Elastic constant C33 and shear modulus of crystals of space group P4/mmm

The table lists the elastic constant C33 and shear modulus of 20 crystals of space group P4/mmm, calculated with MACE-MPA-0 in MACE.

| crystal | C33 (GPa) | shear modulus (GPa) |
|---|---|---|
| LiInSe | 95.7 | 7.08 |
| Mg4As2Te | 109.7 | 18.86 |
| Ti2CuRh | 152.5 | 25.40 |
| V8CN | 275.6 | 26.78 |
| Au6PdPt | 176.1 | 32.57 |
| GaNi3Hg2 | 144.5 | 36.63 |
| MgCu3O4 | 215.7 | 38.00 |
| CdCuO2 | 193.6 | 39.21 |
| LaGeB12 | 365.5 | 46.78 |
| BaZrSeO2 | 141.7 | 49.27 |
| Ba2Zr3SnO9 | 291.0 | 55.42 |
| La2MnAl8 | 142.4 | 55.85 |
| Mg2ZrHfO6 | 346.5 | 56.41 |
| LiYHf2O6 | 344.6 | 67.10 |
| ZnAlNi6C2 | 317.1 | 67.36 |
| Al2Rh | 330.4 | 67.80 |
| Mn2FeSnC | 294.3 | 75.92 |
| CoNi2PtMo4 | 391.6 | 93.59 |
| Ba2HfTiO6 | 290.4 | 99.15 |
| Fe4Co4CN | 329.4 | 100.03 |

The data show a tendency for the shear modulus to be higher in crystals whose elastic constant C33 is higher. LaGeB12 and Ba2HfTiO6 depart from this tendency. LaGeB12 has the higher elastic constant C33 (365.5 GPa against 290.4 GPa), yet its shear modulus (46.78 GPa) is lower than that of Ba2HfTiO6 (99.15 GPa). For Ba2Zr3SnO9 and Ba2HfTiO6, the elastic constant C33 is almost the same (291.0 GPa versus 290.4 GPa), whereas the shear modulus differs distinctly (55.42 GPa versus 99.15 GPa). A mean elastic constant C33 of 327.2 GPa is found for the 3 crystals that contain hafnium, against 233.3 GPa for the rest. With 391.6 GPa, CoNi2PtMo4 shows the highest elastic constant C33 of the crystals listed, whereas LiInSe shows the lowest elastic constant C33, 95.7 GPa.